These 10 ruthenium-doped crystals that contain oxygen are listed with their distance to the site's neighbours, gap between filled and empty levels and substitution energy, which we calculated with r2SCAN in the unnamed plane-wave code.

| crystal | crystal structure | defect | mean distance to neighbours (Å) | gap between filled and empty levels (eV) | substitution energy (eV) |
|---|---|---|---|---|---|
| LiLa2FeO6 | R-3 | Ru-doped, cell of 40 atoms | 1.9367 | 0.85 | 0.81 |
| WMoO4 | – | Ru-doped, sheet, cell of 36 atoms | 2.1917 | 0.43 | 4.76 |
| LiTaO3 | R3c | Ru-doped, cell of 40 atoms | 2.1284 | 0.00 | 5.82 |
| Al2O3 | R-3c | Ru-doped, cell of 70 atoms | 2.0281 | 0.92 | 7.06 |
| KNbO3 | Amm2 | Ru-doped, cell of 40 atoms | 1.9782 | 1.31 | 7.07 |
| MgTa2O6 | P4_2/mnm | Ru-doped, cell of 36 atoms | 1.9558 | 1.36 | 7.57 |
| YTaO4 | P2/c | Ru-doped, cell of 24 atoms | 1.9776 | 1.23 | 7.90 |
| LaNbO4 | I4_1/a | Ru-doped, cell of 48 atoms | 1.8321 | 0.41 | 8.02 |
| Ta2O5 | Cmmm | Ru-doped, cell of 28 atoms | 1.9448 | 0.92 | 8.04 |
| ZrO2 | P2_1/c | Ru-doped, cell of 24 atoms | 2.1497 | 0.55 | 9.00 |

Plot distance to the site's neighbours against gap between filled and empty levels for this set and you get a scatter without an obvious trend. The largest gap between filled and empty levels belongs to Ru-doped MgTa2O6, at 1.36 eV, and the smallest gap between filled and empty levels to Ru-doped LiTaO3, at 0.00 eV.